### Crystals that contain titanium: formation energy, mean nearest-neighbour distance and density

For 11 crystals that contain titanium, the table gives the formation energy, mean nearest-neighbour distance and density as obtained from PBE+D3(BJ) calculations carried out with GPAW. The column with the mean atomic mass is taken from the formula of each crystal rather than computed.

```
crystal     structure  mean atomic mass (u)  formation energy (eV/atom)  mean nearest-neighbour distance (Å)  density (g/cm³)
Ti2W2Se5S3         Pm                  79.5                      −0.848                               2.4607            6.806
TiPtSe2S2        C2/m                  77.5                      −0.763                               2.4562            6.617
TiReTeS3         P3m1                  76.3                      −0.658                               2.4554            6.475
HfTiSe2S2          Cm                  74.7                      −1.379                               2.4931            5.844
ZrTiSn2Se8       P2/m                  84.0                      −0.738                               2.6455            5.771
Ti2TeSe3         P3m1                  76.7                      −0.892                               2.5914            5.737
TiSeS          P2_1/m                  53.0                      −1.276                               2.4485            4.552
TiPbI3Cl3          P3                  92.8                      −1.259                               2.5916            4.538
Ti2Mo2SeS7       P3m1                  49.3                      −1.091                               2.4190            4.528
TiMoS4             Cm                  45.3                      −1.086                               2.3975            4.350
TiSnN2Cl2        Pmm2                  44.2                      −0.864                               2.1981            4.089
```

Of the crystals listed, ZrTiSn2Se8 has the largest mean nearest-neighbour distance, 2.6455 Å, and TiSnN2Cl2 the smallest, 2.1981 Å. The mean nearest-neighbour distance and the mean atomic mass go roughly hand in hand: a larger mean nearest-neighbour distance usually comes with a higher mean atomic mass. An exception is found in HfTiSe2S2 and TiPtSe2S2, where the crystal with the larger mean nearest-neighbour distance, HfTiSe2S2 (2.4931 Å against 2.4562 Å), has the lower mean atomic mass, 74.7 u against 77.5 u. Not all of these crystals are necessarily possible to make, and calculations like these do not settle the matter. Some of them exist only on paper.